This table holds 8 crystals of space group P4/mmm that contain chlorine. Each row gives the elastic constant C13, elastic constant C11 and bulk modulus, calculated with PET-OMAD-S in UPET.

| crystal | C13 (GPa) | C11 (GPa) | bulk modulus (GPa) |
|---|---|---|---|
| CsCuICl | 6.82 | 16.23 | 16.8 |
| LiAgCl2 | 35.31 | 62.79 | 46.4 |
| Cs2SnPbCl6 | 7.54 | 37.25 | 24.3 |
| Ca6SbPCl6 | 11.78 | 92.38 | 38.6 |
| Ca6AsPCl6 | 13.94 | 102.18 | 43.4 |
| Ca6BiPCl6 | 11.91 | 89.67 | 37.7 |
| Cs2AuPCl6 | 14.54 | 74.29 | 29.6 |
| Mg2CdAsCl3 | 33.96 | 96.92 | 54.2 |

The elastic constant C13 of LiAgCl2 is 35.31 GPa. This is the highest value here. The lowest value belongs to CsCuICl, at 6.82 GPa. Crystals with a higher bulk modulus mostly have a higher elastic constant C13 as well. An exception is Ca6SbPCl6 against Cs2AuPCl6: Ca6SbPCl6 has the higher bulk modulus of the two (38.6 GPa against 29.6 GPa), yet its elastic constant C13 of 11.78 GPa is lower than that of Cs2AuPCl6 (14.54 GPa). The 3 crystals that contain caesium have a mean elastic constant C13 of 9.63 GPa. The others have a mean of 21.38 GPa. Follow one element down its group: Ca6AsPCl6 13.94 GPa, Ca6SbPCl6 11.78 GPa, Ca6BiPCl6 11.91 GPa. The elastic constant C13 does not change in one direction.